Table of defect formation energy, maximum shift of a host atom and outward shift of the neighbours for aluminium vacancies

Below are the defect formation energy, maximum shift of a host atom and outward shift of the neighbours of 7 aluminium vacancies. All values come from calculations with PET-OMat-S in UPET 0.3.1.

```
crystal,crystal structure,defect,defect formation energy (eV),max. shift of a host atom (Å),mean outward shift of neighbours (Å)
GaAlP2,Cm,"Al vacancy (site 3 of 3), cell of 35 atoms",4.921,0.13,-0.1
AlGaInP3,P3m1,"Al vacancy (site 2 of 2), cell of 35 atoms",4.761,0.14,0.0
Al4Ga2As5P,P3m1,"Al vacancy (site 4 of 4), cell of 35 atoms",3.643,0.26,-0.2
NbAlCo2,Heusler,"Al vacancy, cell of 31 atoms",3.355,0.04,0.0
AlInSbP,P3m1,"Al vacancy, cell of 35 atoms",2.760,0.37,-0.3
TiAl2,Cmcm,"Al vacancy (next to 6 Al and 6 Ti), cell of 35 atoms",1.781,0.04,0.0
LiAl,Fd-3m,"Al vacancy, cell of 31 atoms",0.915,0.43,-0.2
```

The outward shift of the neighbours mostly runs against the maximum shift of a host atom: crystals with a larger maximum shift of a host atom generally show a smaller outward shift of the neighbours. An exception can be seen in the Al vacancy in AlGaInP3 and the Al vacancy in GaAlP2. With a maximum shift of a host atom of 0.14 Å against 0.13 Å, the Al vacancy in AlGaInP3 has the larger maximum shift of a host atom, and still its outward shift of the neighbours is larger: 0.0 Å against -0.1 Å for the Al vacancy in GaAlP2.

The energies are for neutral defects, where atoms are exchanged with the pure elements.